Using VASP with PBE, the outward shift of the neighbours, maximum gap near the Fermi level and maximum shift of a host atom were calculated for 9 point defects in crystals that contain tin. The table below shows what came out.

\begin{tabular}{lrrrrr}
\hline
crystal & crystal structure & defect & mean outward shift of neighbours (Å) & max. gap near the Fermi level (eV) & max. shift of a host atom (Å) \\
\hline
Si2GeSn3N8 & Pm & Ge-on-Si antisite (site 2 of 2), cell of 28 atoms & 0.09 & 1.066 & 0.1 \\
MgCdSn2O6 & Cm & O vacancy (site 5 of 6), cell of 29 atoms & 0.01 & 1.038 & 0.2 \\
Si2SnC3 & P3m1 & C vacancy (site 4 of 6), cell of 35 atoms & 0.00 & 0.363 & 0.2 \\
GeSnO4 & I4\_1md & O vacancy (next to 2 Ge and 1 Sn), cell of 35 atoms & 0.00 & 0.621 & 0.3 \\
Mg2SiSnN4 & I-4 & Si-on-Sn antisite, cell of 40 atoms & -0.28 & 2.134 & 0.3 \\
Sn2Pb3SeS4 & Cm & Pb vacancy (site 2 of 3), cell of 29 atoms & 0.17 & 0.399 & 0.3 \\
SnO & – & O vacancy, sheet, cell of 35 atoms & -0.09 & 1.377 & 0.3 \\
HfSnO4 & F-43m & O vacancy, cell of 23 atoms & -0.27 & 2.878 & 0.4 \\
ZrGeSn2O8 & I-4 & O vacancy (next to 2 Sn and 1 Zr), cell of 23 atoms & -0.03 & 1.423 & 0.5 \\
\hline
\end{tabular}

Comparing any two crystals in the table, the one with the larger outward shift of the neighbours will usually have the smaller maximum gap near the Fermi level. This is a general pattern rather than a rule without exceptions. We can see an exception when we compare the Ge-on-Si antisite in Si2GeSn3N8 with the C vacancy in Si2SnC3. The Ge-on-Si antisite in Si2GeSn3N8 has the larger outward shift of the neighbours (0.09 Å against 0.00 Å), and yet its maximum gap near the Fermi level of 1.066 eV is larger than the 0.363 eV of the C vacancy in Si2SnC3. Among these crystals, the outward shift of the neighbours is largest for the Pb vacancy in Sn2Pb3SeS4, where it reaches 0.17 Å. It is smallest for the Si-on-Sn antisite in Mg2SiSnN4, at −0.28 Å.